In this table you will find 9 crystals that contain sulfur. I computed their band gap and volume per atom with PBEsol, running SIESTA.

```
crystal	structure	band gap (eV)	volume per atom (Å³)
CsKS	P4/nmm	2.38	34.7
KBiS2	R-3m	1.42	27.0
Y2S3	P-3m1	1.54	22.6
Zn5CdSe2S4	Cm	1.45	21.6
TaNbS2F4	P4/mmm	0.00	19.2
Be2CdHgS4	P3m1	0.88	19.0
V2TlS2	I4/mmm	0.00	18.5
Na2Ta2S3O3	R3	0.98	16.1
Ta3CS2	Amm2	0.00	15.2
```

Broadly, I see band gap and volume per atom rising and falling together here, in the sense that a larger band gap tends to come with a larger volume per atom. Not every pair fits. For Na2Ta2S3O3 and TaNbS2F4 the band gap is 0.98 eV and 0.00 eV, the volume per atom 16.1 Å³ and 19.2 Å³, so Na2Ta2S3O3 has the smaller volume per atom in spite of its larger band gap.